**Table of defect formation energy and density of states near the Fermi level, point defects in crystals that contain phosphorus**

This table holds calculated defect formation energy and density of states near the Fermi level for 12 point defects in crystals that contain phosphorus. The calculations used PBEsol as implemented in VASP 6.6.1.

<table>
<tr><th>crystal</th><th>crystal structure</th><th>defect</th><th>defect formation energy (eV)</th><th>DOS within 0.4 eV of the Fermi level (states/eV per atom)</th></tr>
<tr><td>In3SbPN</td><td>P3m1</td><td>N vacancy, cell of 23 atoms</td><td>-1.21</td><td>0.29</td></tr>
<tr><td>RbTiPBr2</td><td>P-6m2</td><td>Cu interstitial, cell of 36 atoms</td><td>-0.33</td><td>0.31</td></tr>
<tr><td>Au2PbP2</td><td>Cmcm</td><td>Au vacancy (3-fold site), cell of 29 atoms</td><td>0.77</td><td>0.31</td></tr>
<tr><td>NiP3</td><td>Im-3</td><td>P vacancy, cell of 31 atoms</td><td>1.32</td><td>0.38</td></tr>
<tr><td>AlGa2Sb2P</td><td>P3m1</td><td>Al-on-Sb antisite (next to 1 Al and 3 Ga), cell of 24 atoms</td><td>1.61</td><td>0.21</td></tr>
<tr><td>MnFeP2</td><td>Pmn2_1</td><td>Mn vacancy, cell of 31 atoms</td><td>1.88</td><td>0.67</td></tr>
<tr><td>AlIn2P3</td><td>P-3m1</td><td>In vacancy, cell of 23 atoms</td><td>2.14</td><td>0.52</td></tr>
<tr><td>NbPS</td><td>Immm</td><td>Nb vacancy, cell of 29 atoms</td><td>2.65</td><td>0.30</td></tr>
<tr><td>MoAsP</td><td>Cm</td><td>Mo interstitial, cell of 37 atoms</td><td>3.08</td><td>0.38</td></tr>
<tr><td>Hf3P2</td><td>Pnma</td><td>Hf vacancy (site 1 of 3), cell of 39 atoms</td><td>3.09</td><td>0.47</td></tr>
<tr><td>LaCo2P2</td><td>I4/mmm</td><td>P vacancy, cell of 24 atoms</td><td>3.35</td><td>0.80</td></tr>
<tr><td>Al6PN5</td><td>P3m1</td><td>N vacancy (site 1 of 5), cell of 35 atoms</td><td>5.42</td><td>0.18</td></tr>
</table>

Range of the defect formation energy: from -1.21 eV for the N vacancy in In3SbPN to 5.42 eV for the N vacancy in Al6PN5. In this set, the density of states near the Fermi level is no guide to the defect formation energy.